For 10 crystals of three elements, we compute the degree of spin polarisation near the Fermi level, Fermi velocity and maximum atomic spin moment with WC, using Elk 10.4.9, and collect the results in the table below. The crystal structures come from an earlier relaxation with PBEsol.

| crystal | degree of spin polarisation (%) | mean Fermi velocity (×10⁵ m/s) | max. spin moment of an atom (μB) |
|---|---|---|---|
| DyNiSb (half-Heusler) | 95.40 | 0.41 | 4.790 |
| MnZnTe2 (R-3m) | 3.81 | 4.88 | 3.617 |
| ZnCrTe2 (R-3m) | 3.07 | 4.42 | 3.157 |
| MnNi2Si (Heusler) | 30.14 | 3.82 | 3.090 |
| ErNiSb (half-Heusler) | 93.02 | 0.50 | 2.666 |
| MnFe2Si (Heusler) | 98.20 | 1.30 | 2.341 |
| Co2NiSn (P4/mmm) | 75.11 | 1.52 | 1.008 |
| CoNiSi (half-Heusler) | 58.82 | 2.09 | 0.961 |
| VAlCo2 (Heusler) | 82.23 | 2.37 | 0.876 |
| HfCoSi (half-Heusler) | 23.55 | 1.72 | 0.398 |

Sorting the crystals by Fermi velocity does not bring the maximum atomic spin moment into any clear order. DyNiSb has the largest maximum atomic spin moment in the table (4.790 μB), and HfCoSi has the smallest maximum atomic spin moment (0.398 μB). Taking the 4 crystals that contain cobalt as one group, we obtain a mean maximum atomic spin moment of 0.811 μB. The other crystals give 3.277 μB.